The table below lists the change in volume per atom and distance to the site's neighbours of 8 point defects in crystals that contain hydrogen, all calculated with PET-OMat-S+D3(BJ) in UPET 0.3.1.

```
crystal    crystal structure                                                                defect  change in volume (%)  mean distance to neighbours (Å)
LiH2N               P4_2/ncm                                                              6.25% Mn                  3.50                            2.278
CuHClF                   R3m    Pb-doped, −1% biaxial strain in the (0001) plane, cell of 32 atoms                  2.90                            2.648
AlHO2                 Cmc2_1                     12.5% Si, +0.8% biaxial strain in the (010) plane                  1.16                            1.828
Cs2InTlH6              Fm-3m                                            Cd-doped, cell of 40 atoms                 -0.08                            2.300
BaAlSiH                 P3m1  Zn-doped, +0.5% biaxial strain in the (0001) plane, cell of 36 atoms                 -0.23                            1.765
Zn2PHO5                  P-1                                            Cu-doped, cell of 36 atoms                 -0.32                            2.047
SrH2                    Pnma                                            Ca-doped, cell of 24 atoms                 -2.68                            2.482
LiHO                  P4/nmm     Pd-doped, −1% biaxial strain in the (001) plane, cell of 24 atoms                 -6.29                            2.189
```

For this set of crystals, the change in volume per atom neither rises nor falls in any recognisable way with the distance to the site's neighbours. Of all the crystals here, Pb-doped CuHClF has the largest distance to the site's neighbours (2.648 Å), while Zn-doped BaAlSiH has the smallest (1.765 Å). The 3 crystals that contain oxygen have a mean distance to the site's neighbours of 2.021 Å, while the others average 2.295 Å.